Table lists 14 crystals of two elements with band gaps, calculated with GFN1-xTB in tblite 0.8.0. Relaxation was done separately, with PBE. Mean atomic mass: taken from the formula, not computed.

```
crystal        mean atomic mass (u)  band gap (eV)
SiGe11 (P3m1)                    69          0.000
SiC (Cm)                         20          0.000
Si9Pb (R3m)                      46          0.000
Si3Ge5 (Cm)                      56          0.000
Si7Ge9 (P3m1)                    53          0.195
Si3Ge2 (R3m)                     46          0.212
Si7Ge3 (R3m)                     41          0.241
Si9Ge5 (R3m)                     44          0.270
Si6Ge (R3m)                      34          0.328
Si13Ge3 (Pm)                     36          0.344
Si9Ge (R3m)                      33          0.385
Si13Ge (R3m)                     31          0.408
Si3N4 (I-43d)                    20          4.814
Si3N4 (P31c)                     20          5.101
```

Mean band gap: 0.238 eV for the 10 crystals that contain germanium, 2.479 eV for the others. In most rows a higher mean atomic mass goes with a smaller band gap. Counterexample: mean atomic mass of Si9Ge5 is higher than that of SiC (44 u, 20 u), yet the band gap of Si9Ge5 is larger (0.270 eV, 0.000 eV).